The table below lists the net spin moments per atom of 7 crystals that contain sulfur, calculated with optB88-vdW in VASP 6.6.1. The crystal structures had been relaxed with PBEsol before these calculations. Unlike the other columns, the mean atomic mass comes from the formula alone and not from the calculations.

| crystal | mean atomic mass (u) | net moment per atom (μB) |
|---|---|---|
| LiVS2 (C2/m) | 30.50 | 0.0 |
| LiCrS2 (C2/m) | 30.76 | 0.0 |
| Mn3RuS8 (R-3) | 43.53 | 0.3 |
| Mn2ZnS3 (C2/c) | 45.24 | 1.5 |
| Mn2ZnS3 (C2/m) | 45.24 | 1.5 |
| Cs4V2S5 (Cm) | 72.17 | 0.4 |
| Fe4Te3S (Pmm2) | 79.78 | 0.6 |

The 3 crystals that contain manganese have a mean net spin moment per atom of 1.1 μB, and the others one of 0.2 μB. The net spin moment per atom and the mean atomic mass tend to rise together: a larger net spin moment per atom usually comes with a higher mean atomic mass. For Mn2ZnS3 (C2/c) (net spin moment per atom 1.5 μB, mean atomic mass 45.24 u) and Cs4V2S5 (net spin moment per atom 0.4 μB, mean atomic mass 72.17 u), the tendency fails: the larger net spin moment per atom belongs to Mn2ZnS3 (C2/c), yet its mean atomic mass is lower.